For 6 crystals of space group C2/m, the band gap and effective electron mass were computed at the PBEsol+D3(BJ) level in GPAW and are listed here. The structures used here had been relaxed beforehand with PBE+D3(BJ). The column for mean atomic mass came from the formula alone, not from the calculations. Band gaps calculated with PBEsol+D3(BJ) are usually smaller than measured ones.

```
crystal	band gap (eV)	mean atomic mass (u)	electron mass (mₑ)
MgZnBr4	3.235	68.22	0.32
ZnCd2Cl6	3.432	55.88	0.36
Cd2HgCl6	2.517	70.90	0.42
MgCdCl4	3.747	46.42	0.43
InAuCl4	0.812	75.60	0.45
CaCdCl4	3.632	49.05	0.47
```

The mean atomic mass and the band gap put the crystals in exactly opposite orders. At the top of the range for band gap was MgCdCl4 with 3.747 eV. At the bottom was InAuCl4 with 0.812 eV.